For 10 point defects in crystals that contain silicon, the maximum gap near the Fermi level and maximum atomic spin moment given below were calculated at the HSEsol level using VASP 6.6.1. All calculations start from geometries previously relaxed with PBE.

| crystal | crystal structure | defect | max. gap near the Fermi level (eV) | max. spin moment of an atom (μB) |
|---|---|---|---|---|
| CaSi2 | P4_332 | Ca vacancy, cell of 23 atoms | 0.21 | 0.00 |
| HfSiC2 | R3m | 3.85% P, +2.25% biaxial strain in the (0001) plane | 1.02 | 0.07 |
| Si2GeN4 | Cc | N vacancy (site 4 of 4), cell of 27 atoms | 1.42 | 0.15 |
| ScTaSi2O8 | I-4m2 | 25% Al | 4.21 | 0.19 |
| Si3GeC4 | P-43m | Li-doped, cell of 32 atoms | 0.92 | 0.31 |
| La3AgSiS7 | P6_3 | 7.14% P | 1.89 | 0.32 |
| Mg2SiGeN4 | Pc | C-doped, cell of 32 atoms | 2.39 | 0.36 |
| TiSiC2 | R3m | Ti vacancy, cell of 27 atoms | 0.51 | 0.39 |
| Ge2SiN4 | R3m | Si vacancy (6-fold site), cell of 27 atoms | 0.80 | 0.49 |
| SiO2 | P4_2/mnm | Si vacancy, cell of 23 atoms | 5.22 | 0.49 |

The maximum atomic spin moment and the maximum gap near the Fermi level of these crystals do not appear to be related in any systematic way. For the 3 crystals that contain carbon, the maximum gap near the Fermi level averages 0.82 eV. The remaining crystals average 2.31 eV.